This table covers 16 crystals of space group R3m and gives mean nearest-neighbour distance, effective hole mass, effective electron mass and formation energy for each. The values come from PBEsol calculations run in VASP.

| crystal | mean nearest-neighbour distance (Å) | hole mass (mₑ) | electron mass (mₑ) | formation energy (eV/atom) |
|---|---|---|---|---|
| NaAsSe2 | 2.77 | 0.674 | 0.140 | -0.51 |
| MgZn4Se2S3 | 2.36 | 0.355 | 0.154 | -0.86 |
| ZnInPTe | 2.46 | 0.142 | 0.055 | -0.30 |
| YSc2InN4 | 2.29 | 0.404 | 0.399 | -1.44 |
| Mg4ZnCd3Te8 | 2.74 | 0.255 | 0.108 | -0.59 |
| NaYBr2Cl2 | 2.81 | 0.922 | 1.571 | -1.96 |
| Al8Sb4As3P | 2.49 | 0.199 | 0.111 | -0.24 |
| Tl3AsS3 | 2.59 | 0.367 | 0.314 | -0.29 |
| Cs3RbLi2In2Cl12 | 2.74 | 1.552 | 0.721 | -1.71 |
| Hf2GeN4 | 1.97 | 0.847 | 0.168 | -1.14 |
| Mg2Zn2CdSe5 | 2.50 | 0.363 | 0.109 | -0.84 |
| CoAgAsCl | 2.37 | 4.088 | 0.522 | -0.15 |
| Cs3RbLi2In2I12 | 3.11 | 0.835 | 0.380 | -1.25 |
| SnSiO4 | 1.71 | 3.123 | 0.591 | -2.06 |
| Be2Cd3Te5 | 2.61 | 0.241 | 0.111 | -0.28 |
| CsRbLiInCl6 | 2.73 | 1.529 | 0.698 | -1.70 |

No crystal in the table exceeds NaYBr2Cl2 in effective electron mass, at 1.571 mₑ. None falls below ZnInPTe, at 0.055 mₑ. Where the effective hole mass is larger, the effective electron mass is mostly larger too. One exception is CoAgAsCl. Its effective hole mass is larger than that of NaYBr2Cl2, 4.088 mₑ against 0.922 mₑ. Yet its effective electron mass is smaller, 0.522 mₑ against 1.571 mₑ. Hf2GeN4 and YSc2InN4 are another exception. Hf2GeN4 has the larger effective hole mass, 0.847 mₑ against 0.404 mₑ. Yet its effective electron mass is smaller, 0.168 mₑ against 0.399 mₑ. Of the crystals, 4 contain chlorine. Their mean effective electron mass is 0.878 mₑ, against 0.220 mₑ for the others.